For this exercise we take 12 point defects in crystals that contain tin and tabulate their change in volume per atom, distance to the site's neighbours and substitution energy, values that were calculated with PBE using CP2K 2026.2.

```
crystal     crystal structure                      defect  change in volume (%)  mean distance to neighbours (Å)  substitution energy (eV)
SnSiO4                   Cmmm  Cl-doped, cell of 24 atoms                 8.079                           2.1782                       5.7
Hf2GeSnO8                Immm  Ta-doped, cell of 36 atoms                 0.489                           2.0039                       2.2
Si4SnC5                    Cm   B-doped, cell of 30 atoms                 1.358                           1.9499                       1.6
Si2GeSn                   R3m  Bi-doped, cell of 28 atoms                 0.909                           2.7199                       0.9
Si4Ge3Sn                 P3m1   B-doped, cell of 32 atoms                -3.006                           2.1559                       0.9
SnSeS                    Imma  Sb-doped, cell of 24 atoms                -0.016                           2.7149                       0.8
Si3Ge5Sn3C               P3m1   P-doped, cell of 36 atoms                -0.322                           2.4757                       0.6
Ge2Sn                    P3m1  Al-doped, cell of 24 atoms                 0.152                           2.6552                       0.3
SiSnC2                  I-42d  Ga-doped, cell of 32 atoms                -1.394                           2.1138                       0.1
SiGe4Sn3                 P3m1  Sb-doped, cell of 32 atoms                 2.104                           2.7881                      -0.1
SnSe2                I4_1/amd  Al-doped, cell of 24 atoms                -2.971                           2.6192                      -0.5
Sn3N4                    P31c   O-doped, cell of 28 atoms                 1.700                           2.1226                      -2.5
```

Sorting the crystals by substitution energy leaves the change in volume per atom scattered, so within this table the two are not clearly related. Of all the crystals in the table, Cl-doped SnSiO4 has the largest change in volume per atom, 8.079 %, and B-doped Si4Ge3Sn the smallest, -3.006 %.